### Crystals that contain niobium compared by densities of states near the Fermi level

The table lists the densities of states near the Fermi level of 18 crystals that contain niobium, calculated with MS2 in GPAW. All crystal structures used here come from an earlier relaxation with r2SCAN. Unlike the other columns, the mean atomic mass follows directly from the formula.

<table>
<tr><th>crystal</th><th>structure</th><th>DOS within 0.2 eV of the Fermi level (states/eV per atom)</th><th>mean atomic mass (u)</th></tr>
<tr><td>ScNbC2</td><td>R-3m</td><td>0.144</td><td>40.47</td></tr>
<tr><td>Ta2NbCN2</td><td>Pm</td><td>0.218</td><td>82.47</td></tr>
<tr><td>NbW2Si4Ge2</td><td>C2/m</td><td>0.280</td><td>79.80</td></tr>
<tr><td>TiNbC2</td><td>R-3m</td><td>0.306</td><td>41.20</td></tr>
<tr><td>NbGe2</td><td>P6_222</td><td>0.426</td><td>79.39</td></tr>
<tr><td>NbVC2</td><td>R-3m</td><td>0.429</td><td>41.97</td></tr>
<tr><td>NbAl</td><td>Cmmm</td><td>0.433</td><td>59.94</td></tr>
<tr><td>NbMoSi2Ge2</td><td>F222</td><td>0.443</td><td>65.05</td></tr>
<tr><td>Hf3Nb3C4</td><td>P3m1</td><td>0.463</td><td>86.22</td></tr>
<tr><td>NbCrAlC</td><td>P-6m2</td><td>0.537</td><td>45.97</td></tr>
<tr><td>NbS</td><td>WC type</td><td>0.632</td><td>62.48</td></tr>
<tr><td>NbP</td><td>rock salt</td><td>0.744</td><td>61.94</td></tr>
<tr><td>NbCd</td><td>Pmma</td><td>0.752</td><td>102.66</td></tr>
<tr><td>Nb2Ru</td><td>I4/mmm</td><td>0.830</td><td>95.63</td></tr>
<tr><td>Nb3Cu</td><td>Cu3Au type</td><td>1.266</td><td>85.57</td></tr>
<tr><td>Nb6AlGa</td><td>Pm-3</td><td>1.421</td><td>81.77</td></tr>
<tr><td>Nb6GaPb</td><td>Pm-3</td><td>1.455</td><td>104.29</td></tr>
<tr><td>Nb6GaPt</td><td>Pm-3</td><td>1.460</td><td>102.78</td></tr>
</table>

Crystals with a higher density of states near the Fermi level tend to have a higher mean atomic mass as well. Compare NbCrAlC and Ta2NbCN2: NbCrAlC has the higher density of states near the Fermi level, 0.537 states/eV per atom against 0.218 states/eV per atom, yet its mean atomic mass of 45.97 u is lower than the 82.47 u found for Ta2NbCN2.